## Calculated transverse speed of sound, Young's modulus and minimum optical phonon frequency of crystals of space group I-4m2 that contain copper

This table summarises the transverse speed of sound, Young's modulus and minimum optical phonon frequency of 7 crystals of space group I-4m2 that contain copper. Each value comes from a SevenNet-0 calculation run in SevenNet 0.13.0.

<table>
<tr><th>crystal</th><th>transverse speed of sound (km/s)</th><th>Young's modulus (GPa)</th><th>min. optical phonon at Γ (cm⁻¹)</th></tr>
<tr><td>Al2CuPSe2</td><td>2.483</td><td>64.9</td><td>64.88</td></tr>
<tr><td>Zn4CuO5</td><td>2.333</td><td>83.2</td><td>71.82</td></tr>
<tr><td>CoNiCu2</td><td>2.259</td><td>125.2</td><td>141.70</td></tr>
<tr><td>Ga2CuPSe2</td><td>2.156</td><td>61.9</td><td>58.97</td></tr>
<tr><td>Mg2Cu3O5</td><td>2.087</td><td>55.1</td><td>62.32</td></tr>
<tr><td>CoNiCuRu</td><td>2.027</td><td>114.1</td><td>141.03</td></tr>
<tr><td>In2CuPSe2</td><td>2.011</td><td>55.6</td><td>48.50</td></tr>
</table>

In terms of Young's modulus, the extremes are CoNiCu2 (125.2 GPa) and Mg2Cu3O5 (55.1 GPa). The minimum optical phonon frequency and the Young's modulus broadly move together: crystals with a higher minimum optical phonon frequency mostly show a higher Young's modulus. Mg2Cu3O5 and Ga2CuPSe2 go against this tendency. Mg2Cu3O5 has the higher minimum optical phonon frequency (62.32 cm⁻¹ against 58.97 cm⁻¹), yet its Young's modulus is lower (55.1 GPa against 61.9 GPa). The mean Young's modulus is 60.8 GPa among the 3 crystals that contain selenium and 94.4 GPa among the rest.